Distance to the site's neighbours and substitution energy computed for point defects in crystals that contain tantalum

The distance to the site's neighbours and substitution energy given below for 9 point defects in crystals that contain tantalum come from calculations with r2SCAN in VASP.

```
crystal     crystal structure                            defect  mean distance to neighbours (Å)  substitution energy (eV)
Li2TaNbO6                  R3        Mn-doped, cell of 40 atoms                            2.187                       2.3
TaC                 NiAs type        Mo-doped, cell of 36 atoms                            2.282                       1.0
TaWO4                    Cmmm        Cl-doped, cell of 24 atoms                            2.358                       4.4
TaNbCo6                 Fm-3m        Mo-doped, cell of 32 atoms                            2.513                       0.9
TaNbP2                     C2        Hf-doped, cell of 36 atoms                            2.576                      −0.4
TaSe2                       –  V-doped, sheet, cell of 36 atoms                            2.583                      −0.3
TaNbAsP                    Pc        Hf-doped, cell of 32 atoms                            2.615                      −0.3
TaSiAs                 P4/nmm        Nb-doped, cell of 24 atoms                            2.695                      −0.3
Ti2TaNbRu4               R-3m        Zr-doped, cell of 32 atoms                            2.740                      −0.9
```

Across the table, the distance to the site's neighbours ranges from 2.187 Å for Mn-doped Li2TaNbO6 to 2.740 Å for Zr-doped Ti2TaNbRu4. The distance to the site's neighbours and the substitution energy broadly move in opposite directions: a larger distance to the site's neighbours usually comes with a lower substitution energy. Hf-doped TaNbAsP and Hf-doped TaNbP2 go against this tendency: with a distance to the site's neighbours of 2.615 Å, Hf-doped TaNbAsP exceeds Hf-doped TaNbP2 (2.576 Å) in this respect, yet its substitution energy, −0.3 eV, is higher than that of Hf-doped TaNbP2, −0.4 eV. Defect energies are given for neutral defects, with the pure elements as the source and sink of atoms.